**Computed ionisation energy, electron affinity and band gap for a set of films that contain arsenic**

Listed here are 12 films that contain arsenic together with their ionisation energy, electron affinity and band gap, as calculated in GPAW at the HSE06@PBE level. Before these calculations, the structures had been relaxed using PBEsol.

```
crystal,crystal structure,film,ionisation energy (eV),electron affinity (eV),band gap (eV)
Al3Ga2AsP4(010),Cm,5.8 Å,5.944,4.886,1.1
AlGa2As2P(010),Imm2,5.9 Å,5.779,4.834,0.9
Ga3SbAs2(100),C2,6.2 Å,5.224,4.576,0.6
AlGaInAs3(010),Cm,6.2 Å,5.458,4.552,0.9
Al5As2P3(010),Imm2,9.8 Å,6.057,4.434,1.6
Ir2SbAsS2(001),P2_1,17.7 Å,5.387,4.333,1.1
GaAs(11-20),wurtzite,6.0 Å,5.677,4.244,1.4
Al2Ga3AsP4(010),Cm,7.8 Å,5.890,3.944,1.9
Al3In2AsP4(100),Imm2,8.0 Å,5.973,3.918,2.1
Ga5Sb4As(100),I-4,19.0 Å,5.019,3.899,1.1
Al2Ga2In2Sb3As3(100),–,"8 Å, Sb at the surface",4.647,3.722,0.9
Zn2AsI(11-20),P3m1,6.2 Å,5.800,3.266,2.5
```

- As a rule, though not always, a higher ionisation energy comes with a larger band gap.
- The tendency does not hold for AlGa2As2P(010) and Ir2SbAsS2(001). Although AlGa2As2P(010) has a higher ionisation energy (5.779 eV, against 5.387 eV for Ir2SbAsS2(001)), its band gap of 0.9 eV is smaller than the 1.1 eV of Ir2SbAsS2(001).
- With nearly identical ionisation energy (5.779 eV for AlGa2As2P(010), 5.800 eV for Zn2AsI(11-20)), the two crystals still show a clear difference in band gap: 0.9 eV and 2.5 eV respectively.